We calculated the Debye temperature, longitudinal speed of sound and elastic constant C13 of 12 crystals that contain lead. The method was SevenNet-l3i5, and the program was SevenNet. The results fill the table below.

| crystal | structure | elastic Debye temperature (K) | longitudinal speed of sound (km/s) | C13 (GPa) |
|---|---|---|---|---|
| SrAl2PbO6 | P4/mmm | 438.73 | 5.99 | 124.39 |
| NbAlPb2O6 | P4/mmm | 470.92 | 5.89 | 109.64 |
| Si4PbC5 | R3m | 623.68 | 7.80 | 106.81 |
| ZrHfPb2O6 | P4/mmm | 401.98 | 5.45 | 87.40 |
| CaNb2PbO6 | P4/mmm | 425.34 | 6.11 | 79.69 |
| Th3Pb2 | P4/mbm | 143.37 | 2.97 | 65.73 |
| Sr2TiPbO6 | P4mm | 302.16 | 4.08 | 52.21 |
| MgBePb2As4 | I-4 | 162.14 | 3.40 | 45.26 |
| GeSnPb2 | P3m1 | 89.94 | 2.63 | 40.34 |
| Ge2SnPb | R3m | 144.50 | 3.18 | 39.71 |
| CdPbP2 | P-4m2 | 209.25 | 3.71 | 39.37 |
| GePbSeS | P4/mmm | 245.81 | 3.89 | 11.07 |

There is a clear trend. A higher Debye temperature tends to come with a higher elastic constant C13. A few crystals may break it. GePbSeS and Th3Pb2 go against the trend. The Debye temperature is 245.81 K for GePbSeS and 143.37 K for Th3Pb2. But the elastic constant C13 is 11.07 GPa for GePbSeS and 65.73 GPa for Th3Pb2, so it is lower for GePbSeS. A further case involves Si4PbC5 and SrAl2PbO6. With a Debye temperature of 623.68 K, Si4PbC5 is ahead of SrAl2PbO6, which has 438.73 K. But the elastic constant C13 of Si4PbC5 comes to 106.81 GPa, and that of SrAl2PbO6 to 124.39 GPa. So the elastic constant C13 of Si4PbC5 is lower.